Computed mean nearest-neighbour distance, maximum atomic spin moment, lattice parameter b and density of states near the Fermi level across crystals of space group Pm

The calculations used PBEsol in Quantum ESPRESSO 7.5 and cover 11 crystals of space group Pm. For each, the table gives the mean nearest-neighbour distance, maximum atomic spin moment, lattice parameter b and density of states near the Fermi level.

| crystal | mean nearest-neighbour distance (Å) | max. spin moment of an atom (μB) | b (Å) | DOS within 0.2 eV of the Fermi level (states/eV per atom) |
|---|---|---|---|---|
| MnCrB7C | 1.761 | 0.460 | 2.859 | 0.288 |
| Fe2NiPtB4 | 1.968 | 0.403 | 3.112 | 0.356 |
| NiPt2RuSi4 | 2.379 | 0.169 | 3.326 | 0.358 |
| V2CoPtSi4 | 2.373 | 0.266 | 2.806 | 0.496 |
| Fe2CoNiB4 | 1.948 | 0.707 | 2.984 | 0.533 |
| Fe3CoB4 | 1.949 | 1.187 | 2.961 | 0.699 |
| FeCo2Pd5 | 2.564 | 3.048 | 2.686 | 0.899 |
| MnCo2Pd5 | 2.578 | 3.606 | 2.711 | 0.967 |
| Co2Pd5Pt | 2.598 | 2.123 | 2.702 | 1.050 |
| MnFe3NiPt | 2.413 | 2.591 | 2.710 | 1.238 |
| MnFe3NiPd | 2.412 | 2.568 | 2.731 | 1.241 |

On the whole, the maximum atomic spin moment and the lattice parameter b move in opposite directions, with a larger maximum atomic spin moment mostly matching a smaller lattice parameter b. A departure from this pattern appears for Fe2CoNiB4 and V2CoPtSi4. The maximum atomic spin moment is larger for Fe2CoNiB4 (0.707 μB) than for V2CoPtSi4 (0.266 μB), yet the lattice parameter b is larger for Fe2CoNiB4 (2.984 Å) than for V2CoPtSi4 (2.806 Å). Across the table, the maximum atomic spin moment spans from 0.169 μB for NiPt2RuSi4 up to 3.606 μB for MnCo2Pd5.